Fermi velocity and density of states near the Fermi level for a set of crystals of three elements

The Fermi velocity and density of states near the Fermi level of 9 crystals of three elements were computed with CP2K, using optB88-vdW, and are shown in the following table. Structural relaxation was done beforehand, with r2SCAN. The mean atomic mass is given by the formula of each crystal and was not computed.

| crystal | structure | mean Fermi velocity (×10⁵ m/s) | DOS within 0.2 eV of the Fermi level (states/eV per atom) | mean atomic mass (u) |
|---|---|---|---|---|
| AlCuRu2 | Heusler | 3.59 | 1.20 | 73 |
| Ti2AlCu | I4/mmm | 3.12 | 1.18 | 47 |
| CuAgPt2 | P4/mmm | 4.19 | 0.80 | 140 |
| Nb2CN | P4/mmm | 7.75 | 0.44 | 53 |
| AgPtBi2 | P-3m1 | 7.33 | 0.37 | 180 |
| Ti2CN | R-3m | 5.80 | 0.34 | 30 |
| TiNbC2 | P4/mmm | 6.22 | 0.33 | 41 |
| ZrNbC2 | R-3m | 6.14 | 0.32 | 52 |
| Zr2CN | R-3m | 8.06 | 0.26 | 52 |

As a rule, the density of states near the Fermi level is lower where the Fermi velocity is higher, though the rule is not strict. One exception is Nb2CN. Its Fermi velocity is higher than that of ZrNbC2 (7.75 ×10⁵ m/s against 6.14 ×10⁵ m/s), and still its density of states near the Fermi level, at 0.44 states/eV per atom, is higher than that of ZrNbC2, at 0.32 states/eV per atom.